**Computed elastic constant C44 and shear modulus in crystals of two elements**

The table lists the elastic constant C44 and shear modulus of 8 crystals of two elements, calculated with PET-OMat-S+D3(BJ) in UPET 0.3.1. The column for mean atomic mass is derived from the formula rather than from the calculations.

| crystal | structure | mean atomic mass (u) | C44 (GPa) | shear modulus (GPa) |
|---|---|---|---|---|
| AlF3 | R-3c | 21 | 78.2 | 62 |
| MgSe | rock salt | 52 | 43.2 | 46 |
| ZrC | zinc blende | 52 | 55.6 | 41 |
| HfSe2 | CdI2 type | 112 | 16.9 | 29 |
| SiSe2 | CdI2 type | 62 | 13.0 | 28 |
| InSe | P6_3mc | 97 | 9.5 | 14 |
| La2Se3 | R-3m | 103 | 9.9 | 13 |
| K2Se | antifluorite | 52 | 5.8 | 7 |

Among these crystals, the shear modulus is highest for AlF3 and lowest for K2Se, at 62 GPa and 7 GPa respectively. Crystals with a higher elastic constant C44 tend to have a higher shear modulus as well. One counterexample is ZrC, whose elastic constant C44 of 55.6 GPa is higher than that of MgSe (43.2 GPa), although its shear modulus, 41 GPa, is lower than the 46 GPa of MgSe.